## Lattice parameter a, density of states at the Fermi level and formation energy for a set of crystals of the CdI2 type

For 11 crystals of the CdI2 type, the lattice parameter a, density of states at the Fermi level and formation energy were calculated with PBEsol using VASP 6.6.1, and the results are collected in the table below.

```
crystal   a (Å)  DOS at the Fermi level (states/eV per atom)  formation energy (eV/atom)
VCr2     2.7146                                          1.1                        0.29
NbCo2    2.6453                                          1.1                        0.25
Co2Ru    2.5529                                          1.4                        0.18
VMn2     2.5068                                          1.2                        0.08
VFe2     2.4869                                          1.4                        0.08
Cu2Au    2.7381                                          0.3                        0.05
MnCo2    2.4141                                          1.6                        0.05
VCo2     2.4958                                          1.3                        0.04
AuPd2    2.7914                                          1.5                       -0.03
In2Au    3.4883                                          0.3                       -0.12
Ta2C     3.0964                                          0.2                       -0.65
```

The highest density of states at the Fermi level in the table belongs to MnCo2, at 1.6 states/eV per atom, while the lowest is that of Ta2C, at 0.2 states/eV per atom. On the whole, the lattice parameter a is smaller where the density of states at the Fermi level is higher.

The tendency does not hold for AuPd2 and VMn2. The density of states at the Fermi level is 1.5 states/eV per atom for AuPd2 and 1.2 states/eV per atom for VMn2, but the lattice parameter a of AuPd2, 2.7914 Å, is larger than the 2.5068 Å of VMn2. Averaged over the 4 crystals that contain cobalt, the density of states at the Fermi level is 1.4 states/eV per atom. For the others, the mean is 0.9 states/eV per atom.